For 15 crystals that contain tungsten, the volume per atom and density listed here were calculated with CHGNet 0.3.0, using the chgnet package. As for the mean atomic mass, it follows from the formula and involves no calculation.

| crystal | volume per atom (Å³) | mean atomic mass (u) | density (g/cm³) |
|---|---|---|---|
| TiWO5 (Amm2) | 13.421 | 45 | 5.5 |
| ZrWO5 (Pm) | 14.293 | 51 | 5.9 |
| WMoO5 (Amm2) | 14.218 | 51 | 6.0 |
| WSnO5 (Pmm2) | 13.195 | 55 | 6.9 |
| MgCuW2O8 (P2) | 11.377 | 49 | 7.1 |
| ZrHfW2P4 (Pmm2) | 16.271 | 95 | 9.7 |
| WSi2 (P6_222) | 13.608 | 80 | 9.8 |
| WMo2 (Fmmm) | 16.050 | 125 | 13.0 |
| NbW (CsCl type) | 17.181 | 138 | 13.4 |
| NbW (Cmmm) | 17.100 | 138 | 13.4 |
| WMo (CsCl type) | 16.040 | 140 | 14.5 |
| Ta4Co2WMo (P4/mmm) | 15.945 | 140 | 14.6 |
| HfCoW (Fmmm) | 15.637 | 140 | 14.9 |
| TaW2 (Fmmm) | 16.780 | 183 | 18.1 |
| Ir2RuW (Pmm2) | 14.701 | 167 | 18.9 |

As a rule, the density tends to be higher where the mean atomic mass is higher. Against this tendency, ZrWO5 has a higher mean atomic mass than MgCuW2O8 (51 u against 49 u) but a lower density (5.9 g/cm³ against 7.1 g/cm³).

ZrWO5 is the less dense of the two despite its heavier atoms, because they take up more room (a volume per atom of 14.293 Å³ against 11.377 Å³ for MgCuW2O8). The density ranges from 5.5 g/cm³ for TiWO5 to 18.9 g/cm³ for Ir2RuW. Averaged over the 5 crystals that contain oxygen, the density comes to 6.3 g/cm³, while the others average 14.0 g/cm³.